# Table of band gaps for crystals that contain germanium

The band gaps of 12 crystals that contain germanium were calculated with optB86b-vdW, using VASP, and are collected in the table. Structural relaxation had been carried out beforehand with rVV10. The mean atomic mass needs no calculation beyond the formula itself.

```
crystal     structure  band gap (eV)  mean atomic mass (u)
GeS              Pnma           1.31                  52.3
ScGeSbS4          R3m           0.36                  52.5
GeSnS4          P-3m1           0.45                  53.3
Ge3Sn5O8           Cm           0.86                  58.7
TiGeSnC           R3m           0.00                  62.8
MgGeSe2          P4mm           0.00                  63.7
InGeSb3S7        P3m1           0.57                  64.8
GeBiSb3S7        P3m1           0.45                  72.6
Ge3SnSe3S          Pm           0.87                  75.7
ScInGe2Te5       P3m1           0.00                 104.8
Y2Ge2Te5        P-3m1           0.91                 106.8
GeBiSb3Te7       P3m1           0.21                 128.3
```

No consistent trend connects the band gap with the mean atomic mass in the table.